## Distance to the site's neighbours and change in volume per atom of point defects in crystals that contain cadmium

For each of 10 point defects in crystals that contain cadmium, distance to the site's neighbours and change in volume per atom are given. These were obtained with MACE-MPA-0+D3(BJ), run in MACE 0.3.16.

```
crystal        crystal structure                      defect  mean distance to neighbours (Å)  change in volume (%)
CdS                  zinc blende                     6.25% I                             2.98                   2.3
Zn2CdHgTe2Se2                 Pm                    12.5% Sb                             2.95                   1.9
ZnCdSeS                     P3m1  As-doped, cell of 32 atoms                             2.50                   1.2
Cd2TeSe                     P3m1  Bi-doped, cell of 32 atoms                             2.99                   1.2
CdSnP2                     I-42d  Bi-doped, cell of 32 atoms                             2.68                   1.0
ZnCdAsI                      R3m  Cu-doped, cell of 28 atoms                             2.32                  -0.4
MgZnCdO3                    P3m1                      25% Cu                             1.98                  -0.4
ZnCd7Se8                    P3m1  Al-doped, cell of 48 atoms                             2.43                  -0.9
CdHgI4                     P-4m2                      25% Te                             2.83                  -1.0
BeCdSeS                      R3m   N-doped, cell of 28 atoms                             1.57                  -2.9
```

A tendency is seen: as the change in volume per atom rises, the distance to the site's neighbours mostly rises with it. The trend is not followed by Cu-doped ZnCdAsI and CdHgI4 with 25% Te. The change in volume per atom of Cu-doped ZnCdAsI is larger (-0.4 %, against -1.0 % for CdHgI4 with 25% Te), while the distance to the site's neighbours of Cu-doped ZnCdAsI, at 2.32 Å, is smaller than the 2.83 Å of CdHgI4 with 25% Te. The largest distance to the site's neighbours is found for Bi-doped Cd2TeSe (2.99 Å), the smallest for N-doped BeCdSeS (1.57 Å).